The following mean nearest-neighbour distance, density and effective electron mass of 7 crystals that contain niobium come from calculations I ran in the unnamed code with PBE. The mean atomic mass column comes from the formula alone, not from the calculations. I cannot tell from these calculations whether every crystal listed can be made, and some are known only on paper.

```
crystal	structure	mean nearest-neighbour distance (Å)	density (g/cm³)	mean atomic mass (u)	electron mass (mₑ)
TaNbP2O10	P4mm	1.61	4.7	35.41	1.633
NbAlO4	Cmc2_1	1.84	4.1	30.65	2.523
TaNb3O10	Pm	1.86	4.1	44.26	1.167
NbInO4	Cmmm	2.02	5.9	45.29	0.605
K2TaNbO6	P4/mmm	2.18	5.7	44.80	0.410
NbAu3Se2S2	Cmm2	2.46	6.8	113.23	0.219
Nb2Pd3Se8	Pbam	2.49	6.0	87.45	0.557
```

Of all entries, Nb2Pd3Se8 shows the largest mean nearest-neighbour distance (2.49 Å) and TaNbP2O10 the smallest (1.61 Å). Crystals with a higher mean atomic mass mostly have a larger mean nearest-neighbour distance as well. The tendency does not hold for TaNbP2O10 and NbAlO4. Although TaNbP2O10 has the higher mean atomic mass, 35.41 u compared with 30.65 u, its mean nearest-neighbour distance of 1.61 Å is smaller than the 1.84 Å of NbAlO4.